Comparing crystals of space group Cm by minimum direct gaps

None of the numbers below were measured. The minimum direct gaps of these 12 crystals of space group Cm were calculated with LDA in SIESTA. These calculations start from structures that had already been relaxed with another method, PBEsol. One property here is not a result of the calculations at all: the mean atomic mass follows from the formula alone.

```
crystal      minimum direct gap (eV)  mean atomic mass (u)
Al2GaBN4                        3.61                 23.82
Al2SiGeO7                       3.53                 24.24
HfTi3O8                         2.95                 37.51
Mg4Zn3O7                        2.70                 28.95
MgZn3O4                         1.46                 35.56
Si7Ge                           0.85                 33.65
Al2GaBP4                        0.66                 32.30
GaIn3P4                         0.61                 67.26
AlGaIn2As3P                     0.40                 72.76
Ge3TeSeS                        0.37                 76.09
Al2GaBAs4                       0.35                 54.27
Ge4SnTe5                        0.34                104.72
```

Of all the crystals here, Al2GaBN4 has the largest minimum direct gap (3.61 eV) and Ge4SnTe5 the smallest (0.34 eV). Here mean atomic mass and minimum direct gap pull in opposite directions. Where the mean atomic mass is higher, the minimum direct gap is usually smaller. The trend does not hold for HfTi3O8 and Al2GaBP4. With 37.51 u against 32.30 u, HfTi3O8 is the one whose mean atomic mass is higher, but its minimum direct gap is larger (2.95 eV against 0.66 eV). Likewise, AlGaIn2As3P has a higher mean atomic mass than Al2GaBAs4 (72.76 u and 54.27 u respectively), yet its minimum direct gap is larger: 0.40 eV, compared with 0.35 eV for Al2GaBAs4. The 4 crystals that contain oxygen have a mean minimum direct gap of 2.66 eV, compared with 0.90 eV for the rest.